Listed below are 7 crystals of space group P4/mmm that contain carbon. For each, the bulk modulus and lattice parameter c were calculated with LDA, using SIESTA.

| crystal | bulk modulus (GPa) | c (Å) |
|---|---|---|
| Zr2PC | 188 | 4.9436 |
| Zr2CN | 266 | 4.5874 |
| ZrTaC2 | 304 | 4.5094 |
| HfNbC2 | 304 | 4.4852 |
| HfTiC2 | 269 | 4.4347 |
| ZrWC2 | 323 | 4.4334 |
| TaNbC2 | 351 | 4.4131 |

A higher bulk modulus tends to go with a smaller lattice parameter c. The rule does not hold for every pair. ZrTaC2 and HfTiC2 form an exception. The bulk modulus of ZrTaC2 is 304 GPa, against 269 GPa for HfTiC2. The lattice parameter c of ZrTaC2 is 4.5094 Å, which is larger than the 4.4347 Å of HfTiC2.